**Crystals of space group P-1: band gaps from calculation**

The band gaps shown for these 8 crystals of space group P-1 are calculated values, obtained with GLLB-SC in GPAW. All geometries had first been relaxed with PBE+D3(BJ), a different method from the one used here. No calculation is behind the mean atomic mass. The formula of each crystal determines it.

| crystal | band gap (eV) | mean atomic mass (u) |
|---|---|---|
| Re3Te2Se2Br | 0.900 | 131.46 |
| MoTe4Br | 1.170 | 114.38 |
| TeI | 1.240 | 127.25 |
| ReSeS | 1.598 | 99.08 |
| NbSe2Br2 | 1.622 | 82.13 |
| P2S3 | 2.896 | 31.63 |
| CaZn2CdBr8 | 4.843 | 76.87 |
| ZrBr2Cl2 | 4.902 | 64.39 |

Across the table, band gaps run from 0.900 eV for Re3Te2Se2Br to 4.902 eV for ZrBr2Cl2. Crystals with a larger band gap tend to have a lower mean atomic mass. TeI and MoTe4Br do not fit the pattern. The band gap of TeI, 1.240 eV, is larger than that of MoTe4Br, 1.170 eV, but its mean atomic mass is higher: 127.25 u versus 114.38 u. A mean band gap of 1.103 eV for the 3 crystals that contain tellurium stands against 3.172 eV for all the others.